# Computed density of states near the Fermi level and Fermi velocity for a set of crystals that contain gallium

Below are 9 crystals that contain gallium. For each one, Elk calculations at the PBEsol level give the density of states near the Fermi level and Fermi velocity shown. The structures come from an earlier relaxation with r2SCAN, not with the method used here.

```
crystal           DOS within 0.2 eV of the Fermi level (states/eV per atom)  mean Fermi velocity (×10⁵ m/s)
GaAs (rock salt)                                                      0.551                            9.48
GaAuTe2 (P-3m1)                                                       0.448                            7.26
ThGa (Cmcm)                                                           0.917                            3.67
GaInSb2 (R-3m)                                                        0.592                            8.84
GaAuS2 (P-3m1)                                                        0.307                            3.83
TiGa2 (I4/mmm)                                                        0.653                            4.26
GaSi (I-4m2)                                                          0.445                           11.35
Ga2PN (P-3m1)                                                         0.334                            8.92
SrGa2 (P6/mmm)                                                        0.431                            5.73
```

In this table the density of states near the Fermi level does not follow the Fermi velocity in any clear way. The density of states near the Fermi level ranges from 0.307 states/eV per atom for GaAuS2 up to 0.917 states/eV per atom for ThGa.